The table lists 7 crystals of space group P2_1/c together with their Young's modulus, band gap and bulk modulus. All values were calculated with PBE in the unnamed plane-wave code.

\begin{tabular}{lrrr}
\hline
crystal & Young's modulus (GPa) & band gap (eV) & bulk modulus (GPa) \\
\hline
RbPH2O4 & 26.15 & 5.162 & 22.1 \\
HfSe2O6 & 45.17 & 4.226 & 28.2 \\
YScAl2O6 & 157.98 & 3.329 & 136.7 \\
TiO2 & 193.45 & 2.361 & 122.1 \\
ZrO2 & 224.15 & 3.647 & 188.3 \\
VO2 & 254.05 & 0.000 & 210.5 \\
SiGeO4 & 384.24 & 2.670 & 233.6 \\
\hline
\end{tabular}

Compare any two crystals in the table. In most cases, the one with the higher bulk modulus also has the higher Young's modulus. An example against the trend is YScAl2O6 compared with TiO2. With 136.7 GPa against 122.1 GPa, YScAl2O6 has the higher bulk modulus. Its Young's modulus, however, is lower: 157.98 GPa against 193.45 GPa. Of all the crystals, SiGeO4 has the highest bulk modulus, with 233.6 GPa. At the other end stands RbPH2O4, with 22.1 GPa.